We calculated the effective electron masses of 9 crystals of space group P2_1 with r2SCAN, using VASP, and list them in the following table. Crystal structures were taken from earlier PBEsol relaxations. The mean atomic mass is not a calculated result but follows from the chemical formula.

| crystal | electron mass (mₑ) | mean atomic mass (u) |
|---|---|---|
| Fe2SbAsS2 | 4.342 | 62.1 |
| HfTiO4 | 2.191 | 48.4 |
| WMoS6 | 0.732 | 59.0 |
| Cs2HgCl4 | 0.703 | 86.9 |
| SnSiO4 | 0.578 | 35.1 |
| SiGeO4 | 0.552 | 27.5 |
| ScAlInN3 | 0.454 | 38.1 |
| Ba2SiGeO6 | 0.448 | 47.1 |
| AlInBN3 | 0.376 | 32.4 |

Across the table, a higher mean atomic mass and a larger effective electron mass generally occur together. Compared with HfTiO4, Cs2HgCl4 has a higher mean atomic mass (86.9 u versus 48.4 u) and yet a smaller effective electron mass (0.703 mₑ versus 2.191 mₑ). The effective electron mass is largest for Fe2SbAsS2, at 4.342 mₑ, and smallest for AlInBN3, at 0.376 mₑ.